Listed here are 18 point defects in crystals that contain selenium together with their distance to the site's neighbours and change in volume per atom, which were obtained from MACE-MPA-0 calculations in MACE 0.3.16.

```
crystal      crystal structure                                                               defect  mean distance to neighbours (Å)  change in volume (%)
Zn3CdSeS3                   Cm  Sb-doped, +1.6% biaxial strain in the (001) plane, cell of 32 atoms                             2.57                  0.72
Cd6SeS5                  P-3m1                                            P-doped, cell of 36 atoms                             2.71                  0.07
Ga2HgSe4                   I-4                                                                5% Bi                             2.77                  1.73
Cd2SeS                    P3m1                                           Te-doped, cell of 36 atoms                             2.81                  1.15
Pb4SeS3                   R-3m                                           As-doped, cell of 32 atoms                             3.00                  0.25
Zn5HgTe4Se2               P3m1                                                             8.33% Sb                             2.65                 −0.17
AlAgSeS                    R3m                       25% Zn, +3% biaxial strain in the (0001) plane                             2.27                  0.47
Cd3HgSeS3                  R3m                                           Bi-doped, cell of 32 atoms                             2.77                  1.50
PbSe                 rock salt                                                             6.25% Bi                             3.02                 −0.20
MgZnSeS                   Pmm2                                           Sb-doped, cell of 32 atoms                             2.78                  1.99
Mg3Se2S                   P3m1                                           Cl-doped, cell of 24 atoms                             2.79                  0.37
MgPb2Te2Se                P3m1                                           Ag-doped, cell of 24 atoms                             3.13                 −2.17
Zn3SeS2                     R3                                           In-doped, cell of 24 atoms                             2.57                  1.88
Ti5Se4                    I4/m                                           Cl-doped, cell of 27 atoms                             2.59                 −0.62
Zn2Cd3Se2S3                 Cm                                           Bi-doped, cell of 30 atoms                             2.70                  2.93
GaCuSe2                  I-42d                                                               25% Mo                             2.47                  0.66
FeSe                 NiAs type                                           Bi-doped, cell of 32 atoms                             2.90                  0.60
LaGaSe2O                Pca2_1                                           Zn-doped, cell of 40 atoms                             2.47                 −0.41
```

With 3.13 Å, Ag-doped MgPb2Te2Se shows the largest distance to the site's neighbours in the table, while the smallest distance to the site's neighbours, 2.27 Å, belongs to AlAgSeS with 25% Zn. Comparing the change in volume per atom with the distance to the site's neighbours across the table reveals no systematic trend. On average, crystals that contain lead (3 of them) show a distance to the site's neighbours of 3.05 Å, and the others one of 2.65 Å.